The table lists the minimum direct gaps of 10 crystals that contain silicon, calculated at the PBEsol level with VASP. The crystal structures entering these calculations had been optimized with r2SCAN. The mean atomic mass is fixed by the chemical formula and therefore does not depend on the calculations.

```
crystal     structure  mean atomic mass (u)  minimum direct gap (eV)
SiO2           I4/mmm                 20.03                     5.52
SiGeO4           P2/c                 27.45                     3.42
SiC              P3m1                 20.05                     2.98
SiGe5N8            Pm                 35.95                     2.54
SiGe      zinc blende                 50.36                     1.63
SrGaSiH          P3m1                 46.61                     1.16
GaCuSiO4           Cc                 32.19                     1.07
SiGe2            Imm2                 57.78                     0.98
SiGe             P2_1                 50.36                     0.49
SiGe         wurtzite                 50.36                     0.40
```

Among the crystals considered, SiO2 has the largest minimum direct gap (5.52 eV), while SiGe (wurtzite) has the smallest (0.40 eV). In general, the minimum direct gap is smaller where the mean atomic mass is higher, although the relation is not strict. One departure from the trend concerns SiGe (zinc blende) and GaCuSiO4: the mean atomic mass of SiGe (zinc blende) is higher (50.36 u versus 32.19 u), yet its minimum direct gap (1.63 eV) is larger than that of GaCuSiO4 (1.07 eV). Likewise, SiGe2 does not follow the trend when compared with SiGe (wurtzite): its mean atomic mass is higher (57.78 u against 50.36 u), whereas its minimum direct gap, at 0.98 eV, is larger than the 0.40 eV of SiGe (wurtzite). The mean atomic mass of SiO2 (20.03 u) is close to that of SiC (20.05 u), whereas their minimum direct gap values, 5.52 eV and 2.98 eV, are distinctly different.